**Maximum atomic spin moment, density of states near the Fermi level and surface energy of films that contain cobalt**

Calculated values of the maximum atomic spin moment, density of states near the Fermi level and surface energy for 15 films that contain cobalt are summarized below. The calculations used PBE as implemented in the unnamed plane-wave code.

| crystal | crystal structure | film | max. spin moment of an atom (μB) | DOS within 0.2 eV of the Fermi level (states/eV per atom) | surface energy (J/m²) |
|---|---|---|---|---|---|
| CoAu(110) | P4/mmm | 5.9 Å | 2.0 | 1.3 | 1.367 |
| Al2CoRh(110) | P4/mmm | 10.4 Å | 0.5 | 0.5 | 1.954 |
| Al2CoNi(110) | P4/mmm | 4.1 Å | 0.0 | 0.8 | 1.881 |
| MnCo2Ni(110) | Pmm2 | 6.1 Å | 3.5 | 1.2 | 1.995 |
| FeCo3B2(110) | Fmm2 | 5.5 Å | 2.5 | 0.9 | 2.588 |
| CoCu(11-20) | WC type | 8.7 Å | 1.9 | 1.0 | 1.938 |
| Fe3Co2Ni(11-20) | P-3m1 | 8.0 Å | 3.0 | 0.9 | 2.065 |
| Co3Mo(0001) | P6_3/mmc | 8.2 Å | 0.8 | 1.1 | 2.638 |
| Fe3Co2Pt(100) | P2/m | 19.0 Å | 3.0 | 0.7 | 1.774 |
| CoW(11-20) | WC type | 5.4 Å | 0.9 | 1.1 | 2.623 |
| Fe2CoNi(100) | Imm2 | 3.7 Å | 3.0 | 1.1 | 2.186 |
| CoPt(110) | P4/mmm | 3.8 Å | 2.1 | 1.4 | 2.099 |
| FeCo(110) | CsCl type | 8.0 Å | 2.9 | 0.7 | 2.318 |
| CrCoSi2(001) | P2_1 | 13.7 Å | 2.6 | 0.7 | 2.099 |
| Co3W(0001) | P6_3/mmc | 4.1 Å | 0.8 | 1.1 | 2.600 |

The values of the maximum atomic spin moment span a range between Al2CoNi(110), at 0.0 μB, and MnCo2Ni(110), at 3.5 μB. The data give no clear sign that the maximum atomic spin moment depends on the surface energy. The 5 crystals that contain iron have a mean maximum atomic spin moment of 2.9 μB, the others one of 1.5 μB.